Band gaps of crystals that contain carbon

Here are 10 crystals that contain carbon. Their band gaps were calculated with LDA in Elk. The crystal structures used here were relaxed with PBE+D3(BJ) first. The mean atomic mass column is taken from the formula, not calculated.

```
crystal           band gap (eV)  mean atomic mass (u)
SnC (P6_3/mmc)              0.0                 65.36
GeC (R-3m)                  0.8                 42.32
GeC (P6_3/mmc)              0.9                 42.32
LiHgB2C2 (P-3m1)            0.0                 42.20
Ge2CO2 (I-4m2)              1.3                 37.85
Li2Be2TeC (P4mm)            0.0                 28.59
Li2Be2SeC (P4mm)            1.1                 20.48
SiC (P6_3/mmc)              0.9                 20.05
SiCO4 (Cmmm)                1.8                 17.35
Be3CS (P3m1)                1.5                 14.22
```

Crystals with a higher mean atomic mass mostly have a smaller band gap. GeC (P6_3/mmc) and Li2Be2TeC go against this: GeC (P6_3/mmc) has the higher mean atomic mass (42.32 u vs 28.59 u), yet its band gap is larger (0.9 eV vs 0.0 eV).

For the 3 entries that contain lithium, the band gap averages 0.4 eV. The remaining ones average 1.0 eV. GeC (R-3m) and LiHgB2C2 have nearly the same mean atomic mass (42.32 u, 42.20 u) but clearly different band gap: 0.8 eV vs 0.0 eV.